The table gives mean nearest-neighbour distance, density and band gap for 11 crystals of space group Cmmm, calculated with r2SCAN+D3(BJ) in the unnamed plane-wave code. The column of mean atomic mass needs no calculation, only the formula.

```json
[
  {"crystal": "AuBiCl4", "mean nearest-neighbour distance (Å)": 2.67, "mean atomic mass (u)": 91.3, "density (g/cm³)": 5.3, "band gap (eV)": 1.2},
  {"crystal": "Ga2CdAs2", "mean nearest-neighbour distance (Å)": 2.63, "mean atomic mass (u)": 80.3, "density (g/cm³)": 6.6, "band gap (eV)": 0.0},
  {"crystal": "BaSrHf2O6", "mean nearest-neighbour distance (Å)": 2.21, "mean atomic mass (u)": 67.8, "density (g/cm³)": 8.0, "band gap (eV)": 4.2},
  {"crystal": "HfSn3O8", "mean nearest-neighbour distance (Å)": 2.06, "mean atomic mass (u)": 55.2, "density (g/cm³)": 7.5, "band gap (eV)": 2.7},
  {"crystal": "GeSn3O8", "mean nearest-neighbour distance (Å)": 1.96, "mean atomic mass (u)": 46.4, "density (g/cm³)": 6.8, "band gap (eV)": 1.8},
  {"crystal": "IrRuO4", "mean nearest-neighbour distance (Å)": 1.94, "mean atomic mass (u)": 59.5, "density (g/cm³)": 9.5, "band gap (eV)": 0.0},
  {"crystal": "ZrGeO4", "mean nearest-neighbour distance (Å)": 1.93, "mean atomic mass (u)": 38.0, "density (g/cm³)": 5.7, "band gap (eV)": 2.0},
  {"crystal": "HfGeO4", "mean nearest-neighbour distance (Å)": 1.93, "mean atomic mass (u)": 52.5, "density (g/cm³)": 8.0, "band gap (eV)": 2.3},
  {"crystal": "TiGeO4", "mean nearest-neighbour distance (Å)": 1.90, "mean atomic mass (u)": 30.7, "density (g/cm³)": 5.2, "band gap (eV)": 1.7},
  {"crystal": "SiSn3O8", "mean nearest-neighbour distance (Å)": 1.90, "mean atomic mass (u)": 42.7, "density (g/cm³)": 6.5, "band gap (eV)": 2.2},
  {"crystal": "BaSrO4", "mean nearest-neighbour distance (Å)": 1.86, "mean atomic mass (u)": 48.2, "density (g/cm³)": 5.3, "band gap (eV)": 3.1}
]
```

AuBiCl4 has the largest mean nearest-neighbour distance in the table, at 2.67 Å, and BaSrO4 the smallest, at 1.86 Å. Crystals with a larger mean nearest-neighbour distance mostly have a higher mean atomic mass as well. One exception: ZrGeO4 has a larger mean nearest-neighbour distance than BaSrO4, 1.93 Å against 1.86 Å, but a lower mean atomic mass, 38.0 u against 48.2 u.